The following entries cover 13 crystals that contain oxygen. Their band gaps are calculated values, obtained with HSE06+D3(BJ) in the unnamed plane-wave code. The calculations start from structures relaxed beforehand with PBEsol. The mean atomic mass is not a calculated result but follows directly from the formula.

```json
[
  {"crystal": "Ba8As4H2O (I4/mmm)", "band gap (eV)": 1.20, "mean atomic mass (u)": 94},
  {"crystal": "Ag2O (Pn-3m)", "band gap (eV)": 1.20, "mean atomic mass (u)": 77},
  {"crystal": "BiVO4 (P4/nbm)", "band gap (eV)": 2.31, "mean atomic mass (u)": 54},
  {"crystal": "ZrGeO4 (Cmmm)", "band gap (eV)": 3.09, "mean atomic mass (u)": 38},
  {"crystal": "Zn3AlInO6 (R3m)", "band gap (eV)": 3.10, "mean atomic mass (u)": 39},
  {"crystal": "BaCaSn2O6 (I-42m)", "band gap (eV)": 3.35, "mean atomic mass (u)": 51},
  {"crystal": "Ba2ZrTiO6 (Fm-3m)", "band gap (eV)": 3.89, "mean atomic mass (u)": 51},
  {"crystal": "SnSiO4 (Cmmm)", "band gap (eV)": 4.04, "mean atomic mass (u)": 35},
  {"crystal": "KNbO3 (R-3)", "band gap (eV)": 5.49, "mean atomic mass (u)": 36},
  {"crystal": "TiSiO4 (F-43m)", "band gap (eV)": 5.88, "mean atomic mass (u)": 23},
  {"crystal": "ZrHfSiGeO8 (I-4)", "band gap (eV)": 6.01, "mean atomic mass (u)": 42},
  {"crystal": "Si2GeO6 (C222)", "band gap (eV)": 6.54, "mean atomic mass (u)": 25},
  {"crystal": "Mg2SiO4 (P-3m1)", "band gap (eV)": 6.59, "mean atomic mass (u)": 20}
]
```

Averaged over the 5 crystals that contain silicon, the band gap is 5.81 eV. The remaining crystals average 2.95 eV. A higher mean atomic mass generally goes with a smaller band gap in this table, with some exceptions. Compared with ZrGeO4, Ba2ZrTiO6 has the higher mean atomic mass (51 u against 38 u) and yet the larger band gap (3.89 eV against 3.09 eV).